## Formation energy and density of states near the Fermi level of crystals that contain ruthenium

For 8 crystals that contain ruthenium, the formation energy and density of states near the Fermi level were calculated with PBE, using SIESTA. The results are gathered in the table below. The mean atomic mass in the table is not a result of the calculations. It follows directly from the formula.

```
crystal      structure  mean atomic mass (u)  formation energy (eV/atom)  DOS within 0.2 eV of the Fermi level (states/eV per atom)
VRuO4             Cmmm                 36.00                       -1.82                                                      0.633
VCoRuSi6          I4mm                 42.16                       -0.26                                                      0.414
KLaRu2O6        P4/mmm                 47.61                       -1.86                                                      0.717
CoRuSi2           P2_1                 54.04                       -0.56                                                      0.421
Sc2Co3Ru3C2      P-4m2                 59.39                       -0.29                                                      0.575
IrRuSi4         P4/mmm                 67.61                       -0.34                                                      0.593
IrRuSi2         P4/mmm                 87.36                       -0.48                                                      0.675
TaRuN           P4/nmm                 98.68                       -0.69                                                      0.721
```

The density of states near the Fermi level of TaRuN, 0.721 states/eV per atom, is the highest in the table, while that of VCoRuSi6, 0.414 states/eV per atom, is the lowest. If we compare the density of states near the Fermi level with the formation energy, we see a general tendency for a higher density of states near the Fermi level to come with a lower formation energy.

IrRuSi4 and CoRuSi2 are one example that goes against this tendency. IrRuSi4 has the higher density of states near the Fermi level (0.593 states/eV per atom against 0.421 states/eV per atom), but its formation energy is higher: -0.34 eV/atom against -0.56 eV/atom. The density of states near the Fermi level is almost the same for KLaRu2O6 and TaRuN, at 0.717 states/eV per atom and 0.721 states/eV per atom. Their formation energies, -1.86 eV/atom and -0.69 eV/atom, differ clearly. The 3 crystals that contain cobalt have a mean density of states near the Fermi level of 0.470 states/eV per atom, while the others average 0.668 states/eV per atom.